# Net spin moment per atom and volume per atom for a set of crystals of space group I4/mmm

The values in the table below are the net spin moment per atom and volume per atom of 7 crystals of space group I4/mmm, calculated with PBE using CP2K.

```
crystal   net moment per atom (μB)  volume per atom (Å³)
ZrCr2N3                        0.9                  10.3
Ni                             0.0                  11.0
Mn                             0.0                  11.7
K2MgCrF6                       0.4                  14.6
La2NiO4                        0.2                  14.6
VAl2                           0.3                  14.8
SrCo2As2                       0.2                  18.6
```

As far as this table goes, the volume per atom shows no clear dependence on the net spin moment per atom.